Below are density of states near the Fermi level and maximum shift of a host atom for 13 point defects in crystals that contain germanium. These are calculated values, obtained with GFN1-xTB in tblite 0.8.0.

| crystal | crystal structure | defect | DOS within 0.4 eV of the Fermi level (states/eV per atom) | max. shift of a host atom (Å) |
|---|---|---|---|---|
| Si3Ge2SnC2 | P3m1 | Ge-on-Sn antisite, cell of 32 atoms | 0.150 | 0.2 |
| Si4Ge2SnC3 | P3m1 | Si-on-C antisite (next to 3 Si and 1 Sn), cell of 30 atoms | 0.154 | 0.3 |
| Si3Ge4C | P3m1 | Ge-on-Si antisite (site 3 of 3), cell of 32 atoms | 0.160 | 0.0 |
| Si2Ge3C3 | P3m1 | C vacancy (site 1 of 3), cell of 31 atoms | 0.170 | 0.2 |
| Si4GeSnC4 | P3m1 | C vacancy (site 3 of 4), cell of 29 atoms | 0.180 | 1.1 |
| Ge5C | P-62m | C vacancy, cell of 35 atoms | 0.203 | 0.4 |
| Si3Ge4Sn | R3m | Ge vacancy (site 1 of 4), cell of 31 atoms | 0.272 | 2.3 |
| Ge7Sn | P-43m | Ge vacancy (next to 4 Ge), cell of 31 atoms | 0.305 | 0.1 |
| Si4Ge5Sn | R3m | Ge vacancy (site 2 of 5), cell of 29 atoms | 0.310 | 2.3 |
| Ge3C | P3m1 | C-on-Ge antisite (next to 3 C), cell of 36 atoms | 0.333 | 0.8 |
| Ge7C | P-43m | C vacancy, cell of 31 atoms | 0.342 | 0.1 |
| Ge | Pm-3m | Ge interstitial, cell of 33 atoms | 0.432 | 0.3 |
| TaSi5Ge6 | P-4m2 | Ta interstitial, cell of 25 atoms | 0.533 | 0.4 |

The highest density of states near the Fermi level is found for the Ta interstitial in TaSi5Ge6, with 0.533 states/eV per atom. The lowest is found for the Ge-on-Sn antisite in Si3Ge2SnC2, with 0.150 states/eV per atom. In this table the density of states near the Fermi level and the maximum shift of a host atom show no clear relation. Splitting the table, the 8 crystals that contain carbon average 0.212 states/eV per atom in density of states near the Fermi level. The others average 0.370 states/eV per atom.